**Density of states near the Fermi level, degree of spin polarisation near the Fermi level and maximum atomic spin moment in crystals of three elements**

Listed below are 14 crystals of three elements with their density of states near the Fermi level, degree of spin polarisation near the Fermi level and maximum atomic spin moment, as computed with r2SCAN in VASP. The structures used here had been relaxed previously with a separate method, PBE.

| crystal | structure | DOS within 0.2 eV of the Fermi level (states/eV per atom) | degree of spin polarisation (%) | max. spin moment of an atom (μB) |
|---|---|---|---|---|
| Fe2Ni3Pt2 | I4/mmm | 0.98 | 66.64 | 3.1 |
| Fe6PtGe | P4/mmm | 0.75 | 58.34 | 3.0 |
| Fe3Ni3Pt2 | P-4m2 | 0.70 | 60.46 | 3.2 |
| Mn2CdSb | P-6m2 | 0.69 | 52.67 | 3.9 |
| AlCo2Ir | P4/mmm | 0.59 | 30.16 | 1.5 |
| BaVSe3 | P6_3/mmc | 0.52 | 83.70 | 1.5 |
| CuSnF6 | R-3 | 0.50 | 100.00 | 0.8 |
| RuBC | P-6m2 | 0.45 | 28.87 | 1.3 |
| MnFePt2 | I-4m2 | 0.44 | 30.04 | 3.9 |
| MnSnSe3 | R3 | 0.42 | 38.81 | 4.2 |
| FeCu3Sb2 | P4mm | 0.41 | 30.11 | 2.9 |
| Fe3W3Sn2 | P-6m2 | 0.41 | 20.55 | 2.7 |
| Al3FeCo4 | P4/mmm | 0.39 | 18.31 | 3.0 |
| TiCrN2 | P4/mmm | 0.31 | 17.02 | 2.7 |

The density of states near the Fermi level and the degree of spin polarisation near the Fermi level tend to increase together across the table. Fe6PtGe and CuSnF6 are one exception. Fe6PtGe has the higher density of states near the Fermi level of the two, 0.75 states/eV per atom compared with 0.50 states/eV per atom, while its degree of spin polarisation near the Fermi level, 58.34 %, is lower than that of CuSnF6, 100.00 %. Fe3Ni3Pt2 and BaVSe3 also run counter to the tendency. Although Fe3Ni3Pt2 has the higher density of states near the Fermi level, at 0.70 states/eV per atom compared with 0.52 states/eV per atom, its degree of spin polarisation near the Fermi level of 60.46 % is lower than the 83.70 % of BaVSe3. For the 4 crystals that contain platinum, the density of states near the Fermi level averages 0.72 states/eV per atom. The remaining crystals average 0.47 states/eV per atom.